Surface energy and mean nearest-neighbour distance of films with (010) faces that contain boron

Calculated values of surface energy and mean nearest-neighbour distance are given below for 12 films with (010) faces that contain boron. All were obtained with PET-OMat-S using UPET 0.3.1.

```
crystal         crystal structure    film  surface energy (J/m²)  mean nearest-neighbour distance (Å)
TlBS3(010)                 P2_1/c   5.9 Å                    0.0                                 2.17
Al2In2BP5(010)                 Cm   5.8 Å                    0.7                                 2.23
B3SbAs2(010)                 Imm2  15.7 Å                    1.5                                 2.11
CrAlB3(010)                    Cm   4.4 Å                    2.3                                 1.87
UReB4(010)                   Cmmm  13.9 Å                    2.5                                 1.99
ScVB2(010)                 P2_1/m   4.6 Å                    2.5                                 2.00
CoNiB2(010)                  Amm2   7.3 Å                    2.7                                 1.92
CoNiB(010)                   Ima2   7.4 Å                    2.9                                 2.00
NbMnB2(010)                  Amm2   4.8 Å                    3.2                                 1.99
VCr3B3C(010)                 Amm2   7.3 Å                    3.5                                 1.92
FeB4(010)                    Pnnm   7.9 Å                    3.8                                 1.74
CrB4(010)                    Pnnm   8.2 Å                    4.0                                 1.77
```

Where the mean nearest-neighbour distance is larger, the surface energy is, as a rule, lower. Against this trend, the surface energy of CoNiB(010) (2.9 J/m²) is higher than that of CrAlB3(010) (2.3 J/m²), even though the mean nearest-neighbour distance of CoNiB(010) (2.00 Å) is larger than that of CrAlB3(010) (1.87 Å). NbMnB2(010) and CoNiB2(010) also depart from the tendency. Although a larger mean nearest-neighbour distance is found for NbMnB2(010) (1.99 Å against 1.92 Å), its surface energy is higher, with 3.2 J/m² against 2.7 J/m² for CoNiB2(010). The mean nearest-neighbour distance ranges from 1.74 Å for FeB4(010) to 2.23 Å for Al2In2BP5(010).